Minimum direct gaps of crystals that contain lithium

The minimum direct gaps listed here for 10 crystals that contain lithium are calculated values (GLLB-SC, GPAW). Structures were relaxed beforehand with LDA. The mean atomic mass is taken from the formula, not computed.

```json
[
  {"crystal": "NaLiTaVO6 (R3)", "minimum direct gap (eV)": 3.7, "mean atomic mass (u)": 36},
  {"crystal": "LiNbO3 (R3c)", "minimum direct gap (eV)": 6.1, "mean atomic mass (u)": 30},
  {"crystal": "LiSi2N3 (Cmc2_1)", "minimum direct gap (eV)": 8.6, "mean atomic mass (u)": 18},
  {"crystal": "LiBSe2 (P3m1)", "minimum direct gap (eV)": 0.6, "mean atomic mass (u)": 44},
  {"crystal": "SrLi2GeS4 (I-42m)", "minimum direct gap (eV)": 3.7, "mean atomic mass (u)": 38},
  {"crystal": "Li2NbBiO6 (R3)", "minimum direct gap (eV)": 3.5, "mean atomic mass (u)": 41},
  {"crystal": "Li2MoSnO6 (R-3)", "minimum direct gap (eV)": 4.5, "mean atomic mass (u)": 32},
  {"crystal": "LiBeAs (P4/nmm)", "minimum direct gap (eV)": 2.2, "mean atomic mass (u)": 30},
  {"crystal": "Li2TaNbO6 (R3)", "minimum direct gap (eV)": 6.8, "mean atomic mass (u)": 38},
  {"crystal": "LiZnSb (P6_3mc)", "minimum direct gap (eV)": 0.8, "mean atomic mass (u)": 65}
]
```

Crystals with a higher mean atomic mass tend to have a smaller minimum direct gap. The tendency fails for Li2TaNbO6 compared with LiBeAs. Its mean atomic mass is higher (38 u against 30 u), but its minimum direct gap is larger (6.8 eV against 2.2 eV). Of all entries, LiSi2N3 reaches the largest minimum direct gap, 8.6 eV, while LiBSe2 has the smallest minimum direct gap, 0.6 eV.